Point defects in crystals that contain gallium: distance to the site's neighbours and change in volume per atom

Here are 12 point defects in crystals that contain gallium, each with its distance to the site's neighbours and change in volume per atom. The numbers come from calculations with r2SCAN+D3(BJ), run in VASP 6.6.1.

| crystal | crystal structure | defect | mean distance to neighbours (Å) | change in volume (%) |
|---|---|---|---|---|
| GaInSe2 | P-6m2 | 12.5% Pb | 2.83 | 1.21 |
| GaInSeS | R3m | Cl-doped, cell of 32 atoms | 2.73 | 0.29 |
| Ga3InS4 | P3m1 | Cl-doped, cell of 32 atoms | 2.73 | 0.19 |
| Ga2In2TeSe3 | P3m1 | 8.33% Cl | 2.70 | -0.01 |
| GaTlTeSe | R3m | Bi-doped, cell of 28 atoms | 2.70 | -0.02 |
| Ga2Tl2TeSe3 | R3m | 16.7% Sb | 2.61 | 0.28 |
| Ga2TeSe | P-6m2 | Cl-doped, cell of 32 atoms | 2.57 | -0.72 |
| GaIn3TeSe3 | P3m1 | 16.7% Si | 2.49 | -1.95 |
| GaInS2 | P-3m1 | 25% As | 2.40 | 2.67 |
| GaSe | P-6m2 | Si-doped, cell of 32 atoms | 2.37 | -0.42 |
| Ga3InSe4 | P3m1 | P-doped, cell of 32 atoms | 2.33 | -2.12 |
| GaS | R-3m | 12.5% C | 1.99 | -4.58 |

The change in volume per atom and the distance to the site's neighbours mostly move together. A larger change in volume per atom usually comes with a larger distance to the site's neighbours. GaInS2 with 25% As and Ga2In2TeSe3 with 8.33% Cl go against this tendency. GaInS2 with 25% As has the larger change in volume per atom, 2.67 % against -0.01 %. Yet its distance to the site's neighbours is smaller, 2.40 Å against 2.70 Å. At the top of the change in volume per atom scale sits GaInS2 with 25% As, with 2.67 %. At the bottom sits GaS with 12.5% C, with -4.58 %.